Calculations with PBEsol in VASP 6.6.1 gave the density of states near the Fermi level and defect formation energy listed here for 15 point defects in crystals that contain oxygen.

```
crystal,crystal structure,defect,DOS within 0.4 eV of the Fermi level (states/eV per atom),defect formation energy (eV)
RhIrO4,Cmmm,"O vacancy (next to 2 Ir and 1 Rh), cell of 23 atoms",0.478,3.3
MoO3,ReO3 type,"Cu interstitial, cell of 33 atoms",0.256,0.3
LiAgIr2O6,R3,"Ag-on-Li antisite, cell of 40 atoms",0.671,3.9
SrRuO3,Cmcm,"Ru vacancy, cell of 29 atoms",0.698,2.6
LiNb2O4,Pnnm,"Nb vacancy, cell of 27 atoms",0.343,4.0
LiInO,P4/mmm,"In-on-Li antisite, −1.5% biaxial strain in the (001) plane, cell of 24 atoms",0.153,1.5
MnO2,P4_2/mnm,"O interstitial, cell of 25 atoms",0.337,7.6
Zr6P2O,C2/m,"P vacancy, cell of 26 atoms",0.742,4.9
Zr4Pd2O,Fd-3m,"H interstitial, cell of 29 atoms",0.943,-0.5
RuWO4,P-42_1m,"W vacancy, cell of 23 atoms",0.336,4.5
LiMg6MnO8,P4/mmm,"O vacancy (next to 2 Li and 4 Mg), cell of 31 atoms",0.104,6.0
Sr2CaTa3O9,P4/mmm,"Ca-on-Sr antisite, cell of 30 atoms",0.230,0.5
ReWO6,P4/mmm,"H interstitial, cell of 33 atoms",0.195,1.4
NbVO4,P2_1/c,"O vacancy (next to 1 Nb and 2 V), cell of 35 atoms",0.458,5.2
IrRuO4,P-42_1m,"O vacancy (next to 2 Ir and 1 Ru), cell of 23 atoms",0.495,3.6
```

At the top of the range in density of states near the Fermi level stood the H interstitial in Zr4Pd2O with 0.943 states/eV per atom, and at the bottom the O vacancy in LiMg6MnO8 with 0.104 states/eV per atom. We saw no clear link between the defect formation energy and the density of states near the Fermi level of these crystals. We considered neutral defects only, and their energies refer to the pure elements as the source and sink of atoms.